Below are 10 crystals that contain lithium. The band gaps shown for them are HSE06 results from VASP. One point on the geometry. The structures come from an earlier relaxation with LDA. Keep in mind that the mean atomic mass is not computed. It is fixed by the formula.

```
crystal,structure,mean atomic mass (u),band gap (eV)
Cs2LiSbCl6,P4/mmm,60.7,0.614
Li5GaTeN2,P4/mmm,28.9,1.360
Li3PSe3S,Cm,40.1,3.075
Ca2LiLaTi4O12,I4/mmm,30.5,3.441
Li2MnO3,C2/m,19.5,4.210
Li8SnO6,P6_3cm,18.0,4.251
Li8GeO6,P6_3cm,14.9,5.710
K2Li8TaNbO10,P1,25.8,5.729
Li8TiO6,P6_3cm,13.3,6.022
Li8SiO6,P6_3cm,12.0,6.728
```

The band gap and the mean atomic mass tend to go opposite ways. A larger band gap usually comes with a lower mean atomic mass. There can be exceptions. Not every pair follows this. For K2Li8TaNbO10, the band gap is 5.729 eV, above the 4.251 eV of Li8SnO6. But the mean atomic mass of K2Li8TaNbO10 is 25.8 u, which is higher than the 18.0 u of Li8SnO6. Go down a group with one element: Li8SiO6 6.728 eV, Li8GeO6 5.710 eV, Li8SnO6 4.251 eV. The band gap falls steadily along the way.